## Table of band gap and maximum zone-centre phonon frequency without LO shift for crystals that contain gallium

The table lists 11 crystals that contain gallium with their band gap and maximum zone-centre phonon frequency without LO shift. All values were calculated with PBE+D3(BJ) in VASP.

```
crystal,structure,band gap (eV),"max. phonon at Γ, no LO shift (cm⁻¹)"
Ga2Se3,R-3m,0.00,237.3
GaInTeSe,P-3m1,0.00,248.2
GaAs,zinc blende,0.41,263.5
NaGaSe2,P-6m2,0.00,289.7
Ga4Te2SeS,Pm,0.49,306.6
AlGaSbAs,R3m,0.40,327.1
LiGaBr4,Cmmm,1.12,337.8
AlGaTeSe2,R3m,0.00,337.8
GaInP2,P-4m2,0.95,339.2
GaP,zinc blende,1.59,357.1
Ga2PBr,R3m,1.23,383.9
```

Take AlGaTeSe2, with a maximum zone-centre phonon frequency without LO shift of 337.8 cm⁻¹, and GaInP2, with 339.2 cm⁻¹. The two are close. The band gap, at 0.00 eV and 0.95 eV, is not. The maximum zone-centre phonon frequency without LO shift and the band gap tend to rise together. Where the maximum zone-centre phonon frequency without LO shift is higher, the band gap is mostly larger too. AlGaTeSe2 is an exception. Its maximum zone-centre phonon frequency without LO shift is higher than that of GaAs (337.8 cm⁻¹ against 263.5 cm⁻¹). Yet its band gap, 0.00 eV, is smaller than that of GaAs, 0.41 eV. We may divide the table into two groups. The 3 crystals that contain phosphorus have a mean band gap of 1.26 eV. The others have one of 0.30 eV.